## Table of net spin moment per atom, volume per atom, density and formation energy for crystals that contain tantalum

Each of the 10 crystals that contain tantalum in the table was calculated with PBEsol in VASP 6.6.1, and the columns give the resulting net spin moment per atom, volume per atom, density and formation energy.

| crystal | structure | net moment per atom (μB) | volume per atom (Å³) | density (g/cm³) | formation energy (eV/atom) |
|---|---|---|---|---|---|
| TaFeSi2Pb2 | C2/m | 0.36 | 18.368 | 10.66 | 0.3439 |
| TaV2Mn3Sn2 | Amm2 | 0.59 | 14.639 | 9.71 | 0.0259 |
| Ta3VC2 | P6_3/mmc | 0.19 | 12.990 | 13.16 | −0.3819 |
| TiTa8AlC6 | P-6m2 | 0.03 | 12.776 | 12.95 | −0.5895 |
| Hf2TaVO8 | Cmm2 | 0.17 | 11.646 | 8.52 | −3.1246 |
| HfTi2TaO8 | Pmmm | 0.05 | 11.285 | 7.15 | −3.1313 |
| TiTaNbVO8 | Pm | 0.19 | 11.028 | 6.28 | −2.7885 |
| TaV2C3 | P-62c | 0.24 | 9.898 | 8.92 | −0.1498 |
| TaCrCN | R3m | 0.48 | 9.788 | 10.98 | −0.5984 |
| Ta4Cr3WN8 | P-6m2 | 0.18 | 9.707 | 12.57 | −0.8799 |

Of all entries, TaV2Mn3Sn2 has the largest net spin moment per atom, 0.59 μB, and TiTa8AlC6 the smallest, 0.03 μB. Most crystals with a higher formation energy also show a larger net spin moment per atom, although the pattern is not strict. The tendency does not hold for TiTa8AlC6 and TiTaNbVO8. With −0.5895 eV/atom against −2.7885 eV/atom, TiTa8AlC6 leads in formation energy, while its net spin moment per atom of 0.03 μB is smaller than the 0.19 μB of TiTaNbVO8. A further exception is Ta3VC2, which has a higher formation energy than TaCrCN (−0.3819 eV/atom against −0.5984 eV/atom) but a smaller net spin moment per atom (0.19 μB against 0.48 μB). TiTa8AlC6 and TaCrCN have nearly the same formation energy, −0.5895 eV/atom and −0.5984 eV/atom, but clearly different net spin moment per atom: 0.03 μB against 0.48 μB.